For 6 crystals of space group I4_1md that contain germanium, I calculated the lattice parameter a, density and formation energy with LDA as implemented in VASP 6.6.1. The results are collected in the following table. The column with the mean atomic mass is determined by the formula of each crystal rather than by the calculations.

```
crystal  a (Å)  density (g/cm³)  mean atomic mass (u)  formation energy (eV/atom)
SiGeO4    6.04              5.4                  27.5                      −2.606
LaAlGe    4.28              5.9                  79.5                      −0.751
PrAlGe    4.15              6.3                  80.2                      −0.575
NdAlGe    4.16              6.4                  81.3                      −0.614
SmAlGe    4.18              6.5                  83.3                      −0.646
W2Si3Ge   4.55             10.7                  87.4                      −0.316
```

Looking at the formation energies and mean atomic masses together, a higher formation energy is mostly accompanied by a higher mean atomic mass. For PrAlGe and SmAlGe, the trend is reversed: PrAlGe has the higher formation energy of the two (−0.575 eV/atom and −0.646 eV/atom), but the mean atomic mass of PrAlGe (80.2 u) is lower than that of SmAlGe (83.3 u).